### Maximum atomic spin moment and formation energy calculated for crystals that contain zinc

The following table gives the maximum atomic spin moment and formation energy of 14 crystals that contain zinc, as calculated in VASP 6.6.1 with PBE+U. The mean atomic mass is taken from the formula of each crystal and was not calculated.

```
crystal	max. spin moment of an atom (μB)	formation energy (eV/atom)	mean atomic mass (u)
Rb2Zn4Fe2O7 (P4_2/mnm)	3.68	-1.63	43.7
Rb4ZnFe3F12 (R-3m)	3.78	-2.77	40.1
NaMnZn2F7 (Imma)	4.70	-2.76	31.1
Zn2CrFe3O8 (R-3m)	4.29	-1.88	34.2
Mn4ZnFeO8 (F-43m)	4.18	-1.89	33.5
Mn3Zn5O8 (Cm)	4.56	-1.84	38.7
MnZn7Co2O10 (P3m1)	4.54	-1.69	39.5
EuZn2In2Pd (Cmcm)	6.74	-0.39	103.1
Eu2Zn2As3 (C2/m)	6.73	-0.80	94.2
La2EuZnNi3 (Cmcm)	6.74	-0.28	95.9
MnZn7O8 (P3m1)	4.57	-1.80	40.0
NaVZnO4 (Cmcm)	0.00	-2.17	29.0
Na3Gd3ZnSb4 (Cmc2_1)	7.01	-0.65	99.4
Mg2Zn7NiO10 (Cm)	1.81	-1.95	36.2
```

In most cases, a higher mean atomic mass goes together with a higher formation energy. Compare Rb4ZnFe3F12 and Zn2CrFe3O8: the mean atomic mass is higher for Rb4ZnFe3F12 (40.1 u as opposed to 34.2 u), yet the formation energy of Rb4ZnFe3F12 is lower, at −2.77 eV/atom against −1.88 eV/atom. Two crystals with nearly equal mean atomic mass are Rb4ZnFe3F12 (40.1 u) and MnZn7Co2O10 (39.5 u). Their formation energy still differs clearly: −2.77 eV/atom for Rb4ZnFe3F12, −1.69 eV/atom for MnZn7Co2O10.